**Calculated minimum direct gap, electron affinity and ionisation energy of single layers**

We begin with a table of 7 single layers, giving the minimum direct gap, electron affinity and ionisation energy of each as calculated with PBE0@PBE in the program GPAW 26.7.0. It should be borne in mind that the atomic positions and cell shapes come from a prior relaxation with r2SCAN+rVV10.

| crystal | minimum direct gap (eV) | electron affinity (eV) | ionisation energy (eV) |
|---|---|---|---|
| MoO3 | 5.00 | 5.872 | 10.0 |
| CdI2 | 4.34 | 3.209 | 7.3 |
| SnO | 4.37 | 2.300 | 6.4 |
| Ge2Bi2Se5 | 1.65 | 4.429 | 6.0 |
| Ge2Sb2S5 | 1.53 | 4.480 | 6.0 |
| GeS | 3.12 | 2.764 | 5.9 |
| WTe2 | 2.23 | 3.015 | 5.2 |

The minimum direct gap and the ionisation energy broadly rise together: the crystals with a larger minimum direct gap are, for the most part, those with a higher ionisation energy. This does not hold for every pair. Although the minimum direct gap of WTe2 (2.23 eV) is larger than that of Ge2Sb2S5 (1.53 eV), the ionisation energy of WTe2 is lower: 5.2 eV against 6.0 eV.